# Results on elastic constant C12, Poisson's ratio, elastic constant C33 and elastic constant C13 for crystals that contain arsenic

This report covers 12 crystals that contain arsenic. Their elastic constant C12, Poisson's ratio, elastic constant C33 and elastic constant C13 were obtained from PET-OMAD-S calculations carried out in UPET and are given in the following table.

```
crystal     structure  C12 (GPa)  Poisson's ratio  C33 (GPa)  C13 (GPa)
Al2GaBiAs2       P3m1       36.9           0.2914     110.32         31
In2SbAs         P-4m2       19.8           0.2933      64.22         36
GaIn3As2P2      P-4m2       28.1           0.2949      86.53         49
Al2GaAsN2       I-4m2      102.9           0.3172     188.00        106
AlIn2As3        P-3m1       42.7           0.3194      97.35         56
Al3AsPN          P3m1       66.4           0.3231     208.41         58
In3As2N         I-4m2       37.9           0.3232      88.48         58
MgPbAs2          P3m1       41.9           0.3328      67.24         19
In5As3N2          R3m       50.2           0.3399     138.57         46
VWAsC             R3m      133.4           0.3496     345.55        165
CsLuScAsC        P4mm       42.7           0.3558      36.61         14
GaIr2As         P-6m2      183.8           0.3863     399.89        145
```

The values of Poisson's ratio are bounded by those of GaIr2As and Al2GaBiAs2, at 0.3863 and 0.2914 respectively. On the whole, Poisson's ratio and elastic constant C12 move in the same direction across the table, although individual crystals depart from this. This does not hold for MgPbAs2 and Al2GaAsN2. The Poisson's ratio is 0.3328 for MgPbAs2 and 0.3172 for Al2GaAsN2, while the elastic constant C12 is 41.9 GPa and 102.9 GPa, so the elastic constant C12 of MgPbAs2 is lower.